**Elastic constant C11 and shear modulus of crystals that contain lead from calculation**

The table below lists the elastic constant C11 and shear modulus of 20 crystals that contain lead. I calculated all values with MACE-MPA-0 in MACE.

```
crystal	C11 (GPa)	shear modulus (GPa)
Ge3Sn2Pb3 (P3m1)	42	5.2
KPbBr3 (cubic perovskite)	43	6.8
SiPb3 (R3m)	44	5.8
Sn2PbO4 (P4_2/mbc)	45	13.5
Li6PtPb2 (P-62m)	54	13.5
Ge5Sn4Pb (R3m)	63	14.8
ZnAu2Sn2Pb (R3m)	70	9.3
SiGe2Pb (R3m)	71	19.1
SiGePb (P3m1)	75	16.1
Au4PbBi (F-43m)	93	13.8
MoPb2 (P6_422)	93	30.9
Si5Ge5Pb2 (P3m1)	97	26.0
Ni6Pb2B (P-62m)	115	8.0
CaPbO2 (P-6m2)	140	29.5
Hf6GaPb (Pm-3)	163	46.1
BaPbO3 (cubic perovskite)	188	54.3
Ca2TiPbO6 (P4/mmm)	243	66.9
ZrTiPb2O6 (P4/mmm)	272	79.0
SrTi2PbO6 (Fm-3m)	294	96.8
SrHf2PbO6 (P4/mmm)	325	90.3
```

Crystals with a higher shear modulus mostly have a higher elastic constant C11 as well. Compare Ge5Sn4Pb with Ni6Pb2B. Although Ge5Sn4Pb has the higher shear modulus, 14.8 GPa against 8.0 GPa, its elastic constant C11 of 63 GPa is lower than that of Ni6Pb2B, 115 GPa. Of all the crystals here, SrTi2PbO6 has the highest shear modulus (96.8 GPa), while Ge3Sn2Pb3 has the lowest (5.2 GPa). If I take the 3 crystals that contain titanium, their shear moduli average 80.9 GPa. For the rest of the table the average is 23.7 GPa.